Calculation of c-axis Drude plasma energy and product of resistivity and mean free path for crystals that contain arsenic

The c-axis Drude plasma energy and product of resistivity and mean free path of 7 crystals that contain arsenic have been calculated with r2SCAN, using VASP. The results are collected in the following table.

| crystal | structure | c-axis Drude plasma energy (eV) | resistivity × mean free path (×10⁻¹⁶ Ω m²) |
|---|---|---|---|
| In2AsN | R3m | 1.371 | 61.20 |
| WSiAs | P4/nmm | 3.654 | 12.70 |
| TaAs | P-62m | 2.254 | 28.94 |
| AlWAsC | P3m1 | 8.740 | 8.46 |
| LaAl2As2 | P-3m1 | 4.234 | 12.44 |
| HfTiAsC | P3m1 | 2.227 | 13.36 |
| NbSiAs | P4/nmm | 2.007 | 50.65 |

For AlWAsC a c-axis Drude plasma energy of 8.740 eV was obtained, the highest in the set, and for In2AsN one of 1.371 eV, the lowest. A tendency is seen for the product of resistivity and mean free path to fall as the c-axis Drude plasma energy rises: a higher c-axis Drude plasma energy mostly goes with a smaller product of resistivity and mean free path. Against the trend, a higher c-axis Drude plasma energy is found for TaAs than for HfTiAsC (2.254 eV and 2.227 eV), whereas the product of resistivity and mean free path of TaAs is larger: 28.94 ×10⁻¹⁶ Ω m², compared with 13.36 ×10⁻¹⁶ Ω m².